# The maximum shift of a host atom, defect formation energy and outward shift of the neighbours of gallium vacancies in crystals that contain selenium

Using UPET 0.3.1 at the PET-OMat-S level, we obtain the maximum shift of a host atom, defect formation energy and outward shift of the neighbours for 10 gallium vacancies in crystals that contain selenium. The table below summarizes them.

```
crystal,crystal structure,defect,max. shift of a host atom (Å),defect formation energy (eV),mean outward shift of neighbours (Å)
Ga2BiSe4,P4/nnc,"Ga vacancy (site 1 of 2), cell of 27 atoms",0.652,4.175,0.244
NaGaSe2,I4/mcm,"Ga vacancy, cell of 31 atoms",0.308,4.130,0.006
Ga2FeSe4,P-42m,"Ga vacancy, cell of 27 atoms",0.189,2.065,-0.108
SrGa2Se4,Cccm,"Ga vacancy, cell of 27 atoms",0.723,3.393,-0.171
Ga2SeS2,I4_1md,"Ga vacancy, cell of 39 atoms",1.061,3.085,-0.300
Ga2SeS,–,"Ga vacancy (next to 1 Ga and 3 Se), sheet, cell of 35 atoms",1.364,2.076,-0.325
GaSe,–,"Ga vacancy (site 1 of 3), sheet, cell of 35 atoms",0.742,1.698,-0.356
Ga2Se3,Cc,"Ga vacancy (site 2 of 2), cell of 29 atoms",1.018,1.256,-0.358
Ga2TeSe,–,"Ga vacancy (next to 1 Ga and 3 Se), sheet, cell of 35 atoms",1.783,1.851,-0.634
Ga4In2SeS5,–,"Ga vacancy (site 3 of 4), sheet, cell of 35 atoms",1.188,2.217,-0.675
```

On the whole, the defect formation energy grows with the outward shift of the neighbours, although the trend admits exceptions. Compare the Ga vacancy in GaSe with the Ga vacancy in Ga4In2SeS5. The outward shift of the neighbours of the Ga vacancy in GaSe is larger (−0.356 Å against −0.675 Å), while its defect formation energy is lower (1.698 eV against 2.217 eV). The Ga vacancy in Ga2BiSe4 shows the highest defect formation energy in the table (4.175 eV), while the Ga vacancy in Ga2Se3 shows the lowest (1.256 eV).

The calculations treat the defects as neutral and take the pure elements as the source and sink of the exchanged atoms.